Listed below are the formation energy, volume per atom and band gap of 15 crystals that contain beryllium. All values were obtained from calculations with PBEsol in VASP.

| crystal | formation energy (eV/atom) | volume per atom (Å³) | band gap (eV) |
|---|---|---|---|
| MgZn2BeTe4 (P3m1) | −0.443 | 27.74 | 1.64 |
| KBeSb (P6_3/mmc) | −0.217 | 27.09 | 0.72 |
| BePbSeS (R3m) | −0.454 | 24.12 | 0.78 |
| BeAg2SnSe4 (I-42m) | −0.307 | 23.82 | 0.00 |
| TaBe2SbAs4 (Pmm2) | 0.123 | 21.70 | 0.00 |
| BeCd3Se4 (Cmmm) | −0.389 | 21.00 | 0.00 |
| Be3HgSe2S2 (P3m1) | −0.656 | 18.03 | 1.36 |
| Be3CdSe2S2 (P3m1) | −0.767 | 17.97 | 2.25 |
| BeCd2 (C2/c) | 0.243 | 16.80 | 0.00 |
| Be4Se3O (P-43m) | −1.060 | 13.93 | 1.44 |
| MgBe9Ga2 (P-62m) | 0.327 | 11.08 | 0.00 |
| ZnBeGe2N4 (I-4) | −0.527 | 10.22 | 2.40 |
| VBeFe2 (Heusler) | −0.288 | 10.01 | 0.00 |
| TiBe12 (I4/mmm) | −0.148 | 8.48 | 0.00 |
| Be12Co (I4/mmm) | −0.035 | 7.95 | 0.00 |

The lowest formation energy is obtained for Be4Se3O, with −1.060 eV/atom, and the highest for MgBe9Ga2, with 0.327 eV/atom. A larger band gap tends to go with a lower formation energy in this table. An exception is found in KBeSb and BeCd3Se4: KBeSb has the larger band gap of the two (0.72 eV against 0.00 eV), yet its formation energy is higher than that of BeCd3Se4 (−0.217 eV/atom against −0.389 eV/atom). The tendency is also not followed by ZnBeGe2N4 and Be4Se3O. For ZnBeGe2N4, the band gap (2.40 eV) is larger than for Be4Se3O (1.44 eV), but the formation energy (−0.527 eV/atom) is higher than for Be4Se3O (−1.060 eV/atom). The mean formation energy is −0.606 eV/atom among the 6 crystals that contain selenium and −0.107 eV/atom among those that do not.